Distance to the site's neighbours and change in volume per atom of selected point defects in crystals that contain silicon

Calculated values of distance to the site's neighbours and change in volume per atom are tabulated for 13 point defects in crystals that contain silicon. The method is r2SCAN and the program VASP.

| crystal | crystal structure | defect | mean distance to neighbours (Å) | change in volume (%) |
|---|---|---|---|---|
| Si7Ge | Cm | 14.3% Al | 2.4491 | 3.268 |
| ZrTi2PdSi4 | Pm | 25% Ge | 2.6913 | 2.902 |
| Pt4SiGe | Cmmm | In-doped, cell of 24 atoms | 2.6513 | 2.067 |
| Co4Si3Ge | R3 | Sn-doped, cell of 32 atoms | 2.6321 | 2.053 |
| SiN2 | Pa-3 | Ge-doped, cell of 24 atoms | 1.9699 | 2.023 |
| Ru2SiGe | P4/mmm | 25% As | 2.5755 | 1.810 |
| ScNbSi2O8 | I-4m2 | Ge-doped, cell of 36 atoms | 1.7272 | 1.412 |
| Pt3IrSi4 | Pm | 16.7% Ag | 2.6926 | 1.202 |
| ZrNb3Si2C6 | P3m1 | B-doped, cell of 36 atoms | 2.0466 | 1.185 |
| Si4SnC5 | Cm | Al-doped, cell of 30 atoms | 1.9997 | 1.004 |
| Ta3SiGe5 | C2 | Hf-doped, cell of 27 atoms | 2.8072 | 0.881 |
| NiSi | Pmmn | 6.25% Al | 2.4159 | 0.288 |
| PtSi | Pnma | 12.5% Al | 2.6400 | 0.117 |

Across this table, the distance to the site's neighbours gives no clear guide to the change in volume per atom.